## Crystals of two elements: calculated density, net spin moment per atom, degree of spin polarisation near the Fermi level and Fermi velocity

Using VASP with vdW-DF-cx, we computed the density, net spin moment per atom, degree of spin polarisation near the Fermi level and Fermi velocity of 7 crystals of two elements, and the table reports the results.

```
crystal,structure,density (g/cm³),net moment per atom (μB),degree of spin polarisation (%),mean Fermi velocity (×10⁵ m/s)
CoO,rock salt,6.9,1.279,68.3,1.4
FePd,P4/mmm,10.2,1.600,58.8,4.6
MnAl2,fluorite,3.6,0.892,38.1,4.3
FePd,R-3m,10.1,1.551,68.2,3.8
MnCo,Cmmm,8.8,1.606,5.5,2.5
FePt,CsCl type,15.1,1.690,82.0,3.1
TiAg,CsCl type,7.6,0.483,0.4,2.9
```

In general, the density is higher where the net spin moment per atom is larger, with some exceptions. An example that departs from the trend is CoO. Its net spin moment per atom of 1.279 μB lies above the 0.483 μB of TiAg, yet its density is lower: 6.9 g/cm³ against 7.6 g/cm³.